Fermi velocity and net spin moment per atom of crystals that contain cobalt

We ran optB88-vdW calculations in VASP for 12 crystals that contain cobalt. The table shows the resulting Fermi velocity and net spin moment per atom. The structures were relaxed beforehand with PBEsol.

| crystal | mean Fermi velocity (×10⁵ m/s) | net moment per atom (μB) |
|---|---|---|
| CoCuAg2 (P2/m) | 2.95 | 0.348 |
| MnAl2Co (P4/mmm) | 3.19 | 0.358 |
| CoCu3 (P-6m2) | 4.46 | 0.364 |
| Co2NF (R3m) | 2.25 | 0.479 |
| CoNi2Cu (P2/m) | 2.37 | 0.646 |
| MnBe2Co (Heusler) | 4.61 | 0.728 |
| CoCu (WC type) | 3.05 | 0.751 |
| CoAg (P3m1) | 4.51 | 0.811 |
| CoNi2Pt (P2/m) | 2.62 | 0.815 |
| CoAg (WC type) | 3.17 | 0.829 |
| CoNi2Pd (P2/m) | 2.48 | 0.836 |
| CoPt (WC type) | 3.66 | 1.074 |

The net spin moment per atom is largest for CoPt, with 1.074 μB, and smallest for CoCuAg2, with 0.348 μB. Knowing the net spin moment per atom of a crystal here does not tell much about its Fermi velocity. The 4 crystals that contain copper have a mean net spin moment per atom of 0.527 μB. For the others, the mean is 0.741 μB.